**Table of densities for crystals of the WC type**

The following table holds calculated values. It gives the densities for 6 crystals of the WC type. The calculations used PBEsol+D3 in GPAW. Mean atomic mass comes directly from the formula. The calculations do not produce it.

| crystal | density (g/cm³) | mean atomic mass (u) |
|---|---|---|
| PtMo | 16.5 | 146 |
| WC | 16.0 | 98 |
| TaN | 15.4 | 97 |
| TiAu | 12.8 | 122 |
| TiO | 5.7 | 32 |
| TiAl | 4.0 | 37 |

As a rule, a higher mean atomic mass goes with a higher density in this table. Compare TiAu with WC. The mean atomic mass is higher for TiAu (122 u against 98 u). The density is lower for TiAu (12.8 g/cm³ against 16.0 g/cm³). This runs against the tendency. The lower density of TiAu comes from the room its atoms take up. Its volume per atom is 15.9 Å³, against 10.2 Å³ for WC. This holds although TiAu has the heavier atoms. Density is the ratio of mean atomic mass to volume per atom.